This page collects the effective electron mass and band gap of 7 crystals of space group P2/m that contain nitrogen, as calculated with mBJ in VASP. Structures were not relaxed in these runs but taken from a prior relaxation with PBEsol. The mean atomic mass is not a calculated result. It follows directly from the chemical formula.

| crystal | electron mass (mₑ) | mean atomic mass (u) | band gap (eV) |
|---|---|---|---|
| YAl5N6 | 0.534 | 26 | 2.87 |
| ScAl2GaN4 | 0.609 | 28 | 2.83 |
| ScAlGa2N4 | 0.341 | 33 | 2.77 |
| ScAlIn2N4 | 0.221 | 45 | 2.03 |
| YSc2Al3N6 | 0.408 | 29 | 1.69 |
| YScAl2N4 | 0.440 | 30 | 1.60 |
| YSc2AlN4 | 0.361 | 33 | 1.23 |

The mean atomic mass and the effective electron mass run roughly against each other in this table, in that a higher mean atomic mass usually comes with a smaller effective electron mass. Comparing ScAl2GaN4 and YAl5N6 shows an exception. The mean atomic mass is higher for ScAl2GaN4 (28 u) than for YAl5N6 (26 u). The effective electron mass, however, is larger for ScAl2GaN4 (0.609 mₑ) than for YAl5N6 (0.534 mₑ).